Here I collect 10 point defects in crystals that contain germanium together with their maximum atomic spin moment and gap between filled and empty levels. All values come from my own r2SCAN+D3(BJ) calculations in VASP 6.6.1. The crystal structures had been relaxed beforehand with a different method, PBEsol.

| crystal | crystal structure | defect | max. spin moment of an atom (μB) | gap between filled and empty levels (eV) |
|---|---|---|---|---|
| MgGeN2 | P3m1 | Ge-on-Mg antisite, cell of 36 atoms | 0.00 | 0.000 |
| Ge2SiN4 | I-42d | Ga-doped, cell of 28 atoms | 0.09 | 0.000 |
| ZnGeSeC | I2_12_12_1 | 25% Li | 0.22 | 0.000 |
| Si5GeN8 | Pm | 20% Sb | 0.28 | 0.000 |
| Mg2GeSnO6 | R3 | Sn vacancy, cell of 39 atoms | 0.57 | 0.000 |
| Mg2GeSnN4 | Pc | Sn vacancy, cell of 31 atoms | 0.58 | 0.790 |
| GeSn3O8 | Immm | N-doped, cell of 24 atoms | 0.62 | 1.541 |
| GeO2 | P3_121 | 16.7% N | 0.62 | 1.763 |
| Si2GeN4 | Pm | Ge vacancy (site 2 of 2), cell of 27 atoms | 0.75 | 0.018 |
| Si3Ge3N8 | Pm | Si vacancy (site 1 of 3), cell of 27 atoms | 0.75 | 0.154 |

For the Sn vacancy in Mg2GeSnO6 and the Sn vacancy in Mg2GeSnN4 the maximum atomic spin moment is nearly the same, 0.57 μB and 0.58 μB, whereas the gap between filled and empty levels is clearly different, 0.000 eV and 0.790 eV. If I compare two crystals from the table, the one with the larger maximum atomic spin moment more often than not has the larger gap between filled and empty levels.

Not every pair fits. For the Ge vacancy in Si2GeN4 and the Sn vacancy in Mg2GeSnN4 the maximum atomic spin moment is 0.75 μB and 0.58 μB, the gap between filled and empty levels 0.018 eV and 0.790 eV, so the Ge vacancy in Si2GeN4 has the smaller gap between filled and empty levels in spite of its larger maximum atomic spin moment. The Si vacancy in Si3Ge3N8 and N-doped GeSn3O8 break the tendency too. I get a larger maximum atomic spin moment for the Si vacancy in Si3Ge3N8 (0.75 μB, compared with 0.62 μB for N-doped GeSn3O8), but the gap between filled and empty levels of the Si vacancy in Si3Ge3N8 is smaller, at 0.154 eV compared with 1.541 eV. Splitting the table into the 3 crystals that contain oxygen and the rest, I find mean values of gap between filled and empty levels of 1.101 eV and 0.137 eV.